**A worked example: surface energy and mean nearest-neighbour distance in films that contain niobium**

Here we look at 18 films that contain niobium. For each one, the surface energy and mean nearest-neighbour distance were computed with SevenNet-0, using SevenNet, and the results are collected in the table.

```
crystal,crystal structure,film,surface energy (J/m²),mean nearest-neighbour distance (Å)
LaNbSi2O8(100),I-4m2,10.4 Å,0.348,1.7376
NbRuO4(100),Cmmm,9.7 Å,1.101,1.9484
YNbO4(001),P2/c,5.3 Å,0.750,1.9528
NbC(110),zinc blende,3.4 Å,2.021,2.0467
TiNbN2(11-20),P-6m2,8.7 Å,2.390,2.0842
TaNbC2(11-20),P-6m2,3.7 Å,2.163,2.1008
Nb2CN(11-20),R-3m,7.8 Å,1.989,2.1347
Nb6C5(110),C2/m,9.1 Å,2.291,2.1365
HfNbC2(110),P4/mmm,9.1 Å,1.673,2.1947
TiNbSi4(010),Amm2,3.5 Å,1.679,2.4778
NbAs2(010),C2/m,3.4 Å,0.852,2.5063
TiNbRu2(110),P4/mmm,4.4 Å,1.238,2.5278
NbMo2(0001),CdI2 type,5.6 Å,2.984,2.5305
NbSi2(11-20),P6_422,6.4 Å,1.607,2.5486
TaNb4Ru5(100),C2/m,13.2 Å,1.520,2.6067
Nb2W3(110),C2/m,12.8 Å,3.275,2.6429
Ti3Nb3Bi2(10-10),R32,6.5 Å,1.389,2.6974
NbAl3(100),I4/mmm,5.7 Å,1.498,2.7168
```

Scanning the surface energy column, you will find the largest value for Nb2W3(110), at 3.275 J/m², and the smallest for LaNbSi2O8(100), at 0.348 J/m². Plotting mean nearest-neighbour distance against surface energy for these crystals would give no clear trend.